This section records the band gap, electron affinity and ionisation energy calculated for 9 films with (110) faces. All values came from PBEsol calculations carried out in GPAW 26.7.0. The crystal structures had been relaxed with LDA before these calculations were made.

| crystal | crystal structure | film | band gap (eV) | electron affinity (eV) | ionisation energy (eV) |
|---|---|---|---|---|---|
| CaF2(110) | fluorite | 9.4 Å | 5.77 | 0.852 | 6.6 |
| SrO(110) | rock salt | 3.6 Å | 1.91 | 1.282 | 3.2 |
| ZrHfO4(110) | I4_1/a | 7.1 Å | 3.48 | 2.222 | 5.7 |
| CdTe(110) | zinc blende | 6.8 Å | 1.54 | 3.677 | 5.2 |
| SiS2(110) | I-42d | 17.1 Å | 2.40 | 3.975 | 6.4 |
| GaSb(110) | zinc blende | 17.1 Å | 0.48 | 4.012 | 4.5 |
| Ta2O5(110) | Cmmm | 11.0 Å | 2.38 | 4.132 | 6.5 |
| InCuTe2(110) | I-42d | 6.5 Å | 0.26 | 4.380 | 4.6 |
| ZrSnS4(110) | Imma | 10.2 Å | 1.16 | 5.016 | 6.2 |

A smaller electron affinity was usually found in the crystals whose band gap was larger. This tendency did not hold for SiS2(110) and SrO(110). Although SiS2(110) had the larger band gap (2.40 eV against 1.91 eV), its electron affinity of 3.975 eV was larger than the 1.282 eV of SrO(110). No crystal in the table exceeded CaF2(110) in band gap (5.77 eV), and none fell below InCuTe2(110) (0.26 eV).